Every value in the table below is a calculated one: GPAW was used with PBE to obtain the band gap, mean nearest-neighbour distance and electron affinity of 8 sheets that contain yttrium.

```
crystal  band gap (eV)  mean nearest-neighbour distance (Å)  electron affinity (eV)
LuYCl6            5.17                                2.615                   3.165
Y2S3              2.58                                2.683                   4.554
Y2Ge2S5           1.08                                2.691                   5.629
Y2Se3             2.10                                2.811                   4.563
Y2Te2S            0.73                                2.959                   4.964
Y2Te3             1.22                                3.030                   4.592
YI3               3.14                                3.043                   3.477
YBiI6             3.01                                3.055                   3.603
```

The electron affinity runs against the band gap here. In most pairs of crystals, the one with the larger band gap has the smaller electron affinity. Not every pair follows this pattern. Compare Y2Ge2S5 and Y2Te2S: Y2Ge2S5 has the larger band gap, 1.08 eV to 0.73 eV, and still its electron affinity, 5.629 eV, is larger than the 4.964 eV of Y2Te2S.